Using PBEsol in the unnamed code, we obtained the volume per atom, lattice parameter b and formation energy of 11 crystals of space group Immm that contain carbon. The table shows them.

```
crystal   volume per atom (Å³)  b (Å)  formation energy (eV/atom)
Ca3MgC8                  15.77   6.21                       0.232
Zr3CN2                   12.11   4.58                      -1.641
Hf3CN2                   11.69   4.53                      -1.644
Hf2Ta3C5                 11.40   4.50                      -0.837
ZrTa6C7                  11.15   4.47                      -0.729
Sc3RuC4                  11.24   4.46                      -0.556
HfTa6C7                  11.09   4.46                      -0.741
HfTi2C3                  10.71   4.42                      -0.905
Ta6VC7                   10.68   4.41                      -0.645
Ti2TaC3                  10.27   4.35                      -0.907
Ti3CN2                    9.48   4.23                      -1.625
```

The lattice parameter b is largest for Ca3MgC8, at 6.21 Å, and smallest for Ti3CN2, at 4.23 Å. The lattice parameter b largely follows the volume per atom. Crystals with a larger volume per atom mostly show a larger lattice parameter b. Compare Sc3RuC4 with ZrTa6C7. The volume per atom of Sc3RuC4 is larger, at 11.24 Å³ against 11.15 Å³. But its lattice parameter b is smaller, at 4.46 Å against 4.47 Å. In the series Ti3CN2 4.23 Å, Zr3CN2 4.58 Å, Hf3CN2 4.53 Å, one element moves down its group. The lattice parameter b does not change in one direction.